Log entry: maximum gap near the Fermi level and maximum atomic spin moment of point defects in crystals that contain nitrogen

Here are maximum gap near the Fermi level and maximum atomic spin moment for 7 point defects in crystals that contain nitrogen. All values come from PBE calculations run in CP2K 2026.2. All geometries had been relaxed with PBEsol before this step.

```
crystal	crystal structure	defect	max. gap near the Fermi level (eV)	max. spin moment of an atom (μB)
Si3Ge3N8	C2	C-doped, cell of 28 atoms	1.41	0.7
ZnSiN2	R3m	N vacancy (next to 3 Si and 1 Zn), −1.2% biaxial strain in the (0001) plane, cell of 27 atoms	0.51	0.2
Ge2SiN4	I-42d	Ge vacancy, cell of 27 atoms	1.65	0.8
Zr3Ge3N8	R-3m	Zr vacancy (6-fold site), cell of 27 atoms	1.20	0.6
GaAlN2	P-4m2	Ga vacancy, cell of 31 atoms	2.01	0.7
Sr2ZnN2	I4/mmm	Al-doped, cell of 25 atoms	0.24	0.3
Si2GeN4	P2_1/m	O-doped, cell of 28 atoms	1.86	0.7
```

Of all crystals in the table, the Ga vacancy in GaAlN2 has the largest maximum gap near the Fermi level (2.01 eV) and Al-doped Sr2ZnN2 the smallest maximum gap near the Fermi level (0.24 eV). Maximum gap near the Fermi level and maximum atomic spin moment tend to go up together here: where the maximum gap near the Fermi level is larger, the maximum atomic spin moment is mostly larger as well. Compare the Ga vacancy in GaAlN2 with the Ge vacancy in Ge2SiN4: maximum gap near the Fermi level is 2.01 eV and 1.65 eV, maximum atomic spin moment is 0.7 μB and 0.8 μB. So the Ga vacancy in GaAlN2 has the larger maximum gap near the Fermi level but the smaller maximum atomic spin moment. On average, the maximum gap near the Fermi level is 1.53 eV for the 4 crystals that contain germanium and 0.92 eV for the others.